Calculated density, elastic constant C12, volume per atom and longitudinal speed of sound for crystals that contain manganese

Take 9 crystals that contain manganese. Their density, elastic constant C12, volume per atom and longitudinal speed of sound were worked out with SevenNet-l3i5 in SevenNet 0.13.0, and that is what the table shows.

```
crystal             density (g/cm³)  C12 (GPa)  volume per atom (Å³)  longitudinal speed of sound (km/s)
Mn2SiO4 (spinel)              4.336        153                 11.05                                 7.3
MnAlFe2 (Heusler)             7.011        168                 11.46                                 6.2
TiVMnFe (P4mm)                6.941        153                 12.54                                 5.9
SrMnTeO6 (P312)               4.836         88                 13.97                                 5.5
Mn4SeS3 (P3m1)                3.501         61                 23.41                                 4.9
Mn3Ni3Ge2 (R-3m)              8.795        115                 11.47                                 4.8
MnZn2Cu (P4/mmm)              7.820         55                 13.23                                 4.4
MnZn3 (Cu3Au type)            7.449         93                 13.99                                 4.2
MnSe (zinc blende)            4.239         54                 26.22                                 3.9
```

Looking across the table, a higher elastic constant C12 tends to come with a smaller volume per atom. Compare MnZn3 with MnZn2Cu. The elastic constant C12 is higher for MnZn3 (93 GPa against 55 GPa), but the volume per atom of MnZn3 is larger (13.99 Å³ against 13.23 Å³). For MnZn2Cu and MnSe the elastic constant C12 barely differs (55 GPa, 54 GPa), whereas the volume per atom clearly does (13.23 Å³, 26.22 Å³).